We ran HSE06+BSE calculations in VASP on 10 crystals that contain yttrium, and the table shows the resulting energy of the first bright exciton and exciton binding energy. The geometries were taken from an earlier relaxation with r2SCAN. The mean atomic mass is not a result of the calculations but follows directly from the chemical formula.

| crystal | mean atomic mass (u) | first bright exciton (eV) | binding energy of the lowest direct exciton (eV) |
|---|---|---|---|
| YTaO4 (P2/c) | 55.6 | 5.45 | 1.141 |
| NaYO2 (R-3m) | 36.0 | 5.12 | 0.846 |
| YNbO4 (C2/m) | 41.0 | 4.42 | 1.136 |
| Y2TaNbO8 (P2) | 48.3 | 4.87 | 1.133 |
| YTaO4 (C2/c) | 55.6 | 5.29 | 0.895 |
| YScV2O8 (I-4) | 30.3 | 3.47 | 1.077 |
| YNbO4 (I4_1/a) | 41.0 | 4.90 | 0.952 |
| YVO4 (I4_1/amd) | 34.0 | 3.68 | 1.333 |
| YScC3N6 (Cm) | 23.1 | 2.68 | 0.778 |
| YScNb2O8 (I-4) | 37.3 | 4.70 | 0.714 |

The highest energy of the first bright exciton in the table belongs to YTaO4 (P2/c) (5.45 eV), and the lowest to YScC3N6 (2.68 eV). The energy of the first bright exciton and the mean atomic mass broadly move together here, with a higher energy of the first bright exciton typically paired with a higher mean atomic mass. One exception to this is NaYO2, which has a higher energy of the first bright exciton than YNbO4 (C2/m) (5.12 eV against 4.42 eV), yet its mean atomic mass of 36.0 u is lower than the 41.0 u of YNbO4 (C2/m). If we separate out the 3 crystals that contain scandium, their mean energy of the first bright exciton is 3.62 eV, against 4.82 eV for the remainder of the table.